**Crystals of space group P4/mmm and their Drude plasma energy, density of states near the Fermi level and c-axis product of resistivity and mean free path**

This table covers 10 crystals of space group P4/mmm. It gives their Drude plasma energy, density of states near the Fermi level and c-axis product of resistivity and mean free path, calculated with PBEsol. The program was VASP. The mass column needs no calculation. The formula fixes it.

```
crystal   Drude plasma energy (eV)  DOS within 0.2 eV of the Fermi level (states/eV per atom)  c-axis product of resistivity and mean free path (×10⁻¹⁶ Ω m²)  mean atomic mass (u)
Al3Rh2Ru                      4.88                                                       0.27                                                           19.07                 64.64
InCuAg2                       8.50                                                       0.29                                                            9.38                 98.53
In2Pd                         6.94                                                       0.38                                                            9.60                112.02
In5Ag                         9.27                                                       0.42                                                            8.52                113.66
AlCu2Mo3                      5.09                                                       0.57                                                           31.31                 73.65
Ta3GaRu2                      4.19                                                       0.67                                                           25.71                135.79
InPt2Ir                       5.78                                                       0.72                                                            9.42                174.30
LiFePt2                       6.00                                                       0.76                                                            7.32                113.24
WMo                           7.89                                                       0.79                                                            7.06                139.90
Ag2PtIr                       6.53                                                       1.19                                                           15.53                150.76
```

The highest Drude plasma energy belongs to In5Ag, at 9.27 eV. The lowest Drude plasma energy belongs to Ta3GaRu2, at 4.19 eV. As a rule, the Drude plasma energy is lower where the c-axis product of resistivity and mean free path is larger. The rule is not strict. An exception: InCuAg2 has a larger c-axis product of resistivity and mean free path than LiFePt2 (9.38 ×10⁻¹⁶ Ω m² against 7.32 ×10⁻¹⁶ Ω m²). Its Drude plasma energy is higher all the same (8.50 eV against 6.00 eV). Same c-axis product of resistivity and mean free path, nearly: 9.38 ×10⁻¹⁶ Ω m² for InCuAg2, 9.42 ×10⁻¹⁶ Ω m² for InPt2Ir. The Drude plasma energy, however, is 8.50 eV and 5.78 eV. For the 3 crystals that contain silver, the Drude plasma energy averages 8.10 eV. The remaining crystals average 5.82 eV.